Crystals that contain gallium: calculated transverse speed of sound, longitudinal speed of sound and Grüneisen parameter

The table below lists the calculated transverse speed of sound, longitudinal speed of sound and Grüneisen parameter of 10 crystals that contain gallium. All values were obtained with PBEsol in VASP.

```
crystal           transverse speed of sound (km/s)  longitudinal speed of sound (km/s)  Grüneisen parameter at 300 K
GaAlSb2 (P3m1)                                 2.4                                 4.3                         0.559
GaIn2P3 (I-4m2)                                2.8                                 5.1                         0.642
ZnGa2Se4 (I-4)                                 2.2                                 3.9                         0.656
VGaO4 (Cmcm)                                   3.6                                 6.4                         0.719
Ga3SbAs2 (I-4m2)                               2.6                                 4.5                         0.752
Sc3GaN4 (Cm)                                   3.9                                 7.5                         0.776
LiGaO2 (R-3m)                                  4.0                                 6.9                         1.586
TaGa3 (I4/mmm)                                 2.9                                 5.0                         1.906
GaAlN2 (R-3m)                                  5.5                                 9.1                         1.927
Ga2CoRu (P4/mmm)                               3.1                                 5.9                         2.293
```

Among these crystals, Ga2CoRu has the largest Grüneisen parameter at 2.293, while GaAlSb2 has the smallest at 0.559. In general, the Grüneisen parameter is larger where the transverse speed of sound is higher, although the trend is not strict. An exception is LiGaO2: its transverse speed of sound is higher than that of Ga2CoRu (4.0 km/s against 3.1 km/s), yet its Grüneisen parameter is smaller (1.586 against 2.293). Another case that runs against the trend involves VGaO4 and TaGa3. Although the transverse speed of sound of VGaO4 is higher (3.6 km/s versus 2.9 km/s), its Grüneisen parameter (0.719) is smaller than that of TaGa3 (1.906).